Band gaps of crystals of space group I-4m2

I ran MS2 calculations in GPAW for 7 crystals of space group I-4m2, and the table gives the resulting band gaps. The structures were not relaxed in these runs, as that had already been done with PBEsol. The mean atomic mass was derived from the formula rather than from the runs.

\begin{tabular}{lrr}
\hline
crystal & mean atomic mass (u) & band gap (eV) \\
\hline
InSi & 71.45 & 0.0 \\
GaB2P3 & 30.71 & 0.9 \\
ZnCd2Te3 & 112.17 & 1.1 \\
MgZn2O3 & 33.84 & 1.5 \\
MgZn2Se3 & 65.33 & 2.1 \\
MgScSe2I & 70.82 & 2.2 \\
MgZn2S3 & 41.87 & 3.0 \\
\hline
\end{tabular}

There was no clear trend between the mean atomic mass and the band gap in this set. Similar mean atomic mass did not mean similar band gap here: InSi and MgScSe2I had 71.45 u and 70.82 u, but 0.0 eV and 2.2 eV. With only one element replaced by the next one down its group, the band gap showed no steady trend (MgZn2O3 1.5 eV, MgZn2S3 3.0 eV, MgZn2Se3 2.1 eV).